### Maximum shift of a host atom, outward shift of the neighbours and defect formation energy for a set of carbon vacancies

For this report I calculated the maximum shift of a host atom, outward shift of the neighbours and defect formation energy of 7 carbon vacancies, using PET-OMat-S in UPET, and the results are gathered in the table below.

\begin{tabular}{lrrrrr}
\hline
crystal & crystal structure & defect & max. shift of a host atom (Å) & mean outward shift of neighbours (Å) & defect formation energy (eV) \\
\hline
Si3C & P3m1 & C vacancy, cell of 35 atoms & 1.518 & -0.24 & -1.1 \\
TaMo2Si2C5 & P3m1 & C vacancy (site 2 of 5), cell of 39 atoms & 0.420 & -0.04 & 0.5 \\
Si5C3 & P-43m & C vacancy, cell of 31 atoms & 0.408 & 0.04 & -0.2 \\
ZrHf3C3N & Pmmm & C vacancy (next to 6 Hf), cell of 31 atoms & 0.099 & 0.09 & 2.0 \\
ZrTi3C3N & R3m & C vacancy (site 1 of 3), cell of 31 atoms & 0.101 & 0.09 & 1.1 \\
C & diamond & C vacancy, cell of 31 atoms & 0.121 & 0.12 & 5.3 \\
SiC3 & R3m & C vacancy (next to 3 C and 1 Si), −0.75\% biaxial strain in the (0001) plane, cell of 27 atoms & 0.317 & 0.18 & 2.5 \\
\hline
\end{tabular}

Broadly speaking, the defect formation energy and the outward shift of the neighbours rise together, though there are some exceptions. The C vacancy in TaMo2Si2C5 and the C vacancy in Si5C3 are a case where the tendency fails, since the C vacancy in TaMo2Si2C5 has the higher defect formation energy (0.5 eV compared with -0.2 eV) but an outward shift of the neighbours that is smaller (-0.04 Å compared with 0.04 Å). The outward shift of the neighbours is largest for the C vacancy in SiC3, at 0.18 Å, and smallest for the C vacancy in Si3C, at -0.24 Å.

Each defect is neutral, and its energy is calculated for atoms exchanged with the pure elements.